**Computed bulk modulus and density for a set of crystals with the rock-salt structure**

The table holds bulk modulus and density for 8 crystals with the rock-salt structure. The values come from AM05 calculations run in SIESTA 5.4.2.

```
crystal  bulk modulus (GPa)  density (g/cm³)
NaH                      22             1.40
YSb                      68             6.09
YP                       90             4.52
SnTe                     46             6.41
PbO                      93            10.41
SnSb                     60             6.97
TaGe                    165            11.93
InN                     167             8.34
```

- Of all entries, TaGe has the highest density, at 11.93 g/cm³, and NaH the lowest, at 1.40 g/cm³.
- The tendency is clear but not strict: a higher density usually means a higher bulk modulus.
- Compare SnTe with YP: density 6.41 g/cm³ against 4.52 g/cm³, bulk modulus 46 GPa against 90 GPa. The density of SnTe is higher, yet its bulk modulus is lower.